### Computed values of distance to the site's neighbours and change in volume per atom for point defects in crystals that contain carbon

This table contains 11 point defects in crystals that contain carbon together with their distance to the site's neighbours and change in volume per atom. None of the values were taken from elsewhere, since I calculated all of them with PET-OMAD-S in UPET.

| crystal | crystal structure | defect | mean distance to neighbours (Å) | change in volume (%) |
|---|---|---|---|---|
| Cu3HgC | R-3m | Pb-doped, cell of 35 atoms | 2.903 | 1.37 |
| Ti2GeC | P6_3/mmc | 25% Si | 2.625 | 5.04 |
| TaSiC2 | P3m1 | 6.25% As | 2.381 | 3.40 |
| Hf6TaC7 | C2/m | 14.3% B | 2.351 | 1.70 |
| TaNbC | P2/m | P-doped, cell of 24 atoms | 2.342 | 3.09 |
| ZrTiC2 | R-3m | Mg-doped, cell of 28 atoms | 2.297 | 1.16 |
| ZrSiC2 | P3m1 | Bi-doped, cell of 36 atoms | 2.263 | 3.07 |
| Hf3Ta3BC5 | Cm | 16.7% Ti | 2.233 | −0.49 |
| Si7Ge4C3 | Imm2 | 7.14% Ga | 2.114 | 0.41 |
| Ta2Si3C5 | R3m | 16.7% Ga | 2.051 | −0.65 |
| Si3SnC4 | P3m1 | B-doped, −1.5% biaxial strain in the (0001) plane, cell of 32 atoms | 1.936 | 0.56 |

In general I found that a larger change in volume per atom goes together with a larger distance to the site's neighbours, but not in every case. I noticed at least one case that does not fit. With 3.09 %, the change in volume per atom of P-doped TaNbC is larger than the 1.37 % of Pb-doped Cu3HgC, but the distance to the site's neighbours of P-doped TaNbC is smaller, at 2.342 Å against 2.903 Å. A further exception in my data is B-doped Si3SnC4 compared with Hf3Ta3BC5 with 16.7% Ti. Although the change in volume per atom of B-doped Si3SnC4 is larger (0.56 %, against −0.49 % for Hf3Ta3BC5 with 16.7% Ti), its distance to the site's neighbours is smaller, at 1.936 Å compared with 2.233 Å. For the 5 crystals that contain silicon, I got a mean distance to the site's neighbours of 2.149 Å, compared with 2.458 Å for all other crystals in the table.